## A table of calculated mean nearest-neighbour distance and maximum zone-centre phonon frequency without LO shift for crystals that contain lead

The table lists the mean nearest-neighbour distance and maximum zone-centre phonon frequency without LO shift of 10 crystals that contain lead, calculated with MACE-MPA-0 in MACE 0.3.16.

```
crystal                    mean nearest-neighbour distance (Å)  max. phonon at Γ, no LO shift (cm⁻¹)
ZrSiGePbO8 (P2)                                          1.904                                 691.6
WPbO5 (Amm2)                                             1.957                                 841.3
ZrAl2PbO6 (R32)                                          1.998                                 739.0
NbInPb2O6 (Amm2)                                         2.061                                 698.4
ZrNb2Pb3O9 (Cmm2)                                        2.110                                 570.9
TaPb2BiO6 (P4/mmm)                                       2.233                                 758.7
MgPbO3 (cubic perovskite)                                2.260                                 727.2
Be2PbS3 (P-3m1)                                          2.431                                 323.8
MgPbSeS (P3m1)                                           2.615                                 301.1
CdSnPb (Fmmm)                                            3.115                                 142.0
```

Across the table, the maximum zone-centre phonon frequency without LO shift mostly decreased where the mean nearest-neighbour distance increased. Against this tendency, the mean nearest-neighbour distance of TaPb2BiO6 (2.233 Å) exceeded that of ZrSiGePbO8 (1.904 Å), while the maximum zone-centre phonon frequency without LO shift of TaPb2BiO6, at 758.7 cm⁻¹, was higher than that of ZrSiGePbO8, at 691.6 cm⁻¹.

A second deviation was observed for MgPbO3, whose mean nearest-neighbour distance of 2.260 Å exceeded the 2.110 Å of ZrNb2Pb3O9, and whose maximum zone-centre phonon frequency without LO shift of 727.2 cm⁻¹ was nonetheless higher than that of ZrNb2Pb3O9 (570.9 cm⁻¹). The mean nearest-neighbour distance ranged from 1.904 Å for ZrSiGePbO8 to 3.115 Å for CdSnPb.